CP2K 2026.2 was used to calculate minimum direct gap, electron affinity and ionisation energy at the PBE level for 11 films with (001) faces, and the table reports the values obtained. Structural relaxation was performed separately, with r2SCAN.

```
crystal,crystal structure,film,minimum direct gap (eV),electron affinity (eV),ionisation energy (eV)
RbCl(001),rock salt,16.7 Å,4.80,1.20,6.009
YN(001),rock salt,7.4 Å,0.32,2.81,3.132
Mg4Zn3O7(001),C2/m,13.4 Å,2.43,3.75,5.534
Ag4WO4(001),I4/mmm,4.8 Å,1.43,3.81,5.238
CsI3(001),Pnma,15.7 Å,1.89,3.88,5.763
MgTi2O5(001),Cmcm,15.0 Å,2.59,3.95,6.144
HfO2(001),Pnma,13.0 Å,3.97,4.16,7.877
MgC2(001),I4/mmm,8.4 Å,2.84,4.25,6.964
GeO2(001),P4_12_12,18.0 Å,2.19,5.86,8.028
GeSnO4(001),I4_1/a,10.7 Å,1.40,6.37,7.727
SnO2(001),Pbcn,10.5 Å,0.55,6.56,7.106
```

Crystals with a larger electron affinity mostly have a higher ionisation energy as well. Ag4WO4(001) and RbCl(001) deviate from this tendency. Ag4WO4(001) has the larger electron affinity of the two (3.81 eV against 1.20 eV), yet its ionisation energy is lower than that of RbCl(001) (5.238 eV against 6.009 eV). For the subset of 7 crystals that contain oxygen, the average ionisation energy is 6.808 eV. The complementary subset averages 5.467 eV.